This table lists the effective hole mass and minimum direct gap of 10 crystals that contain potassium, as calculated with mBJ in VASP 6.6.1. Structures used here come from an earlier relaxation with r2SCAN.

\begin{tabular}{lrrr}
\hline
crystal & structure & hole mass (mₑ) & minimum direct gap (eV) \\
\hline
Rb2KInF6 & Fm-3m & 3.000 & 8.91 \\
Rb2KAsF6 & Fm-3m & 2.801 & 5.82 \\
KAlSiO4 & P6\_3 & 2.507 & 7.65 \\
KScZr2O6 & Amm2 & 2.165 & 4.80 \\
KScAg4O4 & I-4m2 & 2.111 & 1.95 \\
KScHf2O6 & Amm2 & 2.056 & 4.80 \\
KScSn2O6 & Amm2 & 1.971 & 3.89 \\
K3Sb2Cl9 & P321 & 0.903 & 3.20 \\
K2SnPbF6 & P4/mmm & 0.365 & 3.18 \\
KGeI3 & R3m & 0.202 & 1.29 \\
\hline
\end{tabular}

In most cases, the crystals whose minimum direct gap is larger also have a larger effective hole mass. Not every pair follows this. For KScSn2O6, the minimum direct gap is larger than for KScAg4O4 (3.89 eV against 1.95 eV), but the effective hole mass is smaller (1.971 mₑ against 2.111 mₑ). With 3.000 mₑ, Rb2KInF6 has the largest effective hole mass listed, while KGeI3 has the smallest at 0.202 mₑ.